The table below gives the Young's modulus, elastic constant C44, bulk modulus and formation energy of 13 crystals that contain lead, as calculated with PET-OMat-S in UPET.

```json
[
  {"crystal": "Li6ScPb", "structure": "R-3m", "Young's modulus (GPa)": 22.3, "C44 (GPa)": 5, "bulk modulus (GPa)": 23.0, "formation energy (eV/atom)": -0.036},
  {"crystal": "CaMnPb2", "structure": "I4/mmm", "Young's modulus (GPa)": 22.5, "C44 (GPa)": 2, "bulk modulus (GPa)": 32.6, "formation energy (eV/atom)": -0.036},
  {"crystal": "ZnPbS2", "structure": "R-3m", "Young's modulus (GPa)": 28.5, "C44 (GPa)": 23, "bulk modulus (GPa)": 63.0, "formation energy (eV/atom)": -0.471},
  {"crystal": "Ca2Sn2Pb3Sb", "structure": "P-4m2", "Young's modulus (GPa)": 35.4, "C44 (GPa)": 14, "bulk modulus (GPa)": 38.5, "formation energy (eV/atom)": -0.349},
  {"crystal": "Ge6SnPb", "structure": "P3m1", "Young's modulus (GPa)": 43.5, "C44 (GPa)": 11, "bulk modulus (GPa)": 45.5, "formation energy (eV/atom)": 0.109},
  {"crystal": "ThPb2", "structure": "P4/nmm", "Young's modulus (GPa)": 47.0, "C44 (GPa)": 6, "bulk modulus (GPa)": 58.2, "formation energy (eV/atom)": -0.155},
  {"crystal": "Ge2Pb3C", "structure": "I-4m2", "Young's modulus (GPa)": 48.5, "C44 (GPa)": 28, "bulk modulus (GPa)": 47.2, "formation energy (eV/atom)": 0.752},
  {"crystal": "Pb3TeSeS", "structure": "P3m1", "Young's modulus (GPa)": 54.9, "C44 (GPa)": 34, "bulk modulus (GPa)": 42.6, "formation energy (eV/atom)": -0.497},
  {"crystal": "GeSnPbC", "structure": "P-4m2", "Young's modulus (GPa)": 65.5, "C44 (GPa)": 32, "bulk modulus (GPa)": 58.5, "formation energy (eV/atom)": 0.767},
  {"crystal": "Sn3PbS4", "structure": "Pm-3m", "Young's modulus (GPa)": 66.5, "C44 (GPa)": 14, "bulk modulus (GPa)": 54.9, "formation energy (eV/atom)": -0.452},
  {"crystal": "Ge15Pb", "structure": "P3m1", "Young's modulus (GPa)": 82.9, "C44 (GPa)": 30, "bulk modulus (GPa)": 50.2, "formation energy (eV/atom)": 0.060},
  {"crystal": "Si3Ge2PbC2", "structure": "P3m1", "Young's modulus (GPa)": 128.8, "C44 (GPa)": 49, "bulk modulus (GPa)": 87.3, "formation energy (eV/atom)": 0.596},
  {"crystal": "Si2PbN4", "structure": "I-42d", "Young's modulus (GPa)": 209.0, "C44 (GPa)": 120, "bulk modulus (GPa)": 173.5, "formation energy (eV/atom)": -0.313}
]
```

The bulk modulus ranges from 23.0 GPa for Li6ScPb to 173.5 GPa for Si2PbN4. Taken as a whole, the table shows a higher bulk modulus for crystals whose Young's modulus is higher. An exception is found in Pb3TeSeS and ZnPbS2. The Young's modulus of Pb3TeSeS is higher (54.9 GPa against 28.5 GPa), but its bulk modulus, at 42.6 GPa, is lower than that of ZnPbS2, at 63.0 GPa.

Some of these crystals exist only on paper, and calculations of this type do not indicate whether all of them can be produced.